The table holds 14 crystals that contain tantalum. It lists their formation energies. SIESTA was used to compute these with PBEsol. Unlike the other values, the mean atomic mass is not computed. It comes from the formula alone.

\begin{tabular}{lrrr}
\hline
crystal & structure & formation energy (eV/atom) & mean atomic mass (u) \\
\hline
Sr2TaAlO6 & P4/mcc & -3.2774 & 47.92 \\
Mg4Ta2O9 & P-3 & -2.8637 & 40.21 \\
Ta2AgBiO7 & P4/mmm & -2.0253 & 71.89 \\
TaNb2CN2 & C2/m & -1.1600 & 67.80 \\
TaNb3P4 & Cm & -1.0914 & 72.95 \\
TaNbCN & P-6m2 & -0.9481 & 74.97 \\
Ta2F & Fmmm & -0.8607 & 126.97 \\
TaWN & R3m & -0.6767 & 126.27 \\
TaSiGe & P3\_212 & -0.4091 & 93.89 \\
TaRuSe4 & P2\_1/c & -0.3541 & 99.65 \\
TaAl2 & Cmmm & -0.2234 & 78.30 \\
TaNbW2 & F-43m & -0.0746 & 160.38 \\
Zr3Ta2 & P3m1 & 0.2226 & 127.11 \\
TaGeSnC & Pmm2 & 0.5914 & 96.08 \\
\hline
\end{tabular}

The formation energy ranges from -3.2774 eV/atom to 0.5914 eV/atom. The low end is Sr2TaAlO6. The high end is TaGeSnC. The formation energy mostly grows with the mean atomic mass. A few crystals may break this pattern. An exception: Ta2F has a mean atomic mass of 126.97 u, above the 78.30 u of TaAl2. Its formation energy, -0.8607 eV/atom, is lower than the -0.2234 eV/atom of TaAl2.